**Calculated mean nearest-neighbour distance and density for crystals of space group R3m that contain arsenic**

The table below lists the mean nearest-neighbour distance and density of 14 crystals of space group R3m that contain arsenic, all of which I calculated with PET-OMAD-S+D3(BJ) in UPET 0.3.1.

\begin{tabular}{lrr}
\hline
crystal & mean nearest-neighbour distance (Å) & density (g/cm³) \\
\hline
Ga2AsP & 2.354 & 4.912 \\
Al4AsP3 & 2.357 & 2.791 \\
As2Te2S & 2.701 & 6.306 \\
GaIn3As3P & 2.522 & 5.477 \\
Al3In2As5 & 2.478 & 4.698 \\
AlGaIn2As4 & 2.491 & 5.258 \\
Al3Ga2As3P2 & 2.383 & 3.975 \\
Al3InSb3As & 2.557 & 4.751 \\
Al4In3As6N & 2.394 & 4.827 \\
Al4B3As6N & 2.085 & 4.340 \\
AsP & 2.410 & 5.071 \\
Al2In3As5 & 2.513 & 5.083 \\
AlIn3As4 & 2.540 & 5.352 \\
InAs3Se3S3 & 2.578 & 5.459 \\
\hline
\end{tabular}

A higher density mostly goes with a larger mean nearest-neighbour distance in this table. Compare AlGaIn2As4 and Al3InSb3As. Although the density of AlGaIn2As4 (5.258 g/cm³) is higher than that of Al3InSb3As (4.751 g/cm³), the mean nearest-neighbour distance of AlGaIn2As4 (2.491 Å) is smaller than that of Al3InSb3As (2.557 Å). The largest mean nearest-neighbour distance in the table belongs to As2Te2S (2.701 Å), the smallest to Al4B3As6N (2.085 Å).